The table below gives the elastic constant C13, density and maximum zone-centre phonon frequency without LO shift of 17 crystals of space group P-6, calculated with PET-OMat-S in UPET 0.3.1.

```
crystal      C13 (GPa)  density (g/cm³)  max. phonon at Γ, no LO shift (cm⁻¹)
Zr3Co3SiGe2        131            7.505                                 395.6
CaCuGeSe3           18            4.765                                 242.6
Ta2VN3             151           11.616                                 658.7
CaZnGeSe3           12            4.506                                 174.4
Ti3Co3SiGe2        133            6.738                                 405.1
Ca2AlCd2As          34            4.631                                 260.6
HfCrN2             116           10.026                                 695.8
Ba2FeTe3            11            3.927                                 219.1
Pt6SiGe2           156           15.909                                 349.9
Ba3Sr3V2N6          40            4.443                                 743.8
Hf3Co3SiGe2        140           10.912                                 400.3
V3In3N8             74            4.765                                 879.3
Ta2NbP3            116            8.400                                 406.3
Hf3Co3Si2Ge        136           10.552                                 407.5
Si3Pb3N8            31            6.872                                 866.8
CdW6SnSe6           28            9.863                                 230.7
TaCrN2             178           10.532                                 692.1
```

The highest elastic constant C13 in the table belongs to TaCrN2, at 178 GPa, and the lowest to Ba2FeTe3, at 11 GPa. Crystals with a higher density tend to have a higher elastic constant C13 as well. Compare CdW6SnSe6 with Ti3Co3SiGe2: the density is 9.863 g/cm³ for CdW6SnSe6 and 6.738 g/cm³ for Ti3Co3SiGe2, so CdW6SnSe6 has the higher density. Its elastic constant C13, however, is lower, 28 GPa against 133 GPa. CaCuGeSe3 and Ba3Sr3V2N6 likewise depart from the pattern. The density is higher for CaCuGeSe3 (4.765 g/cm³) than for Ba3Sr3V2N6 (4.443 g/cm³), whereas the elastic constant C13 is lower for CaCuGeSe3 (18 GPa) than for Ba3Sr3V2N6 (40 GPa). Of the crystals listed, 3 contain selenium. Their mean elastic constant C13 is 19 GPa, compared with 103 GPa for the others.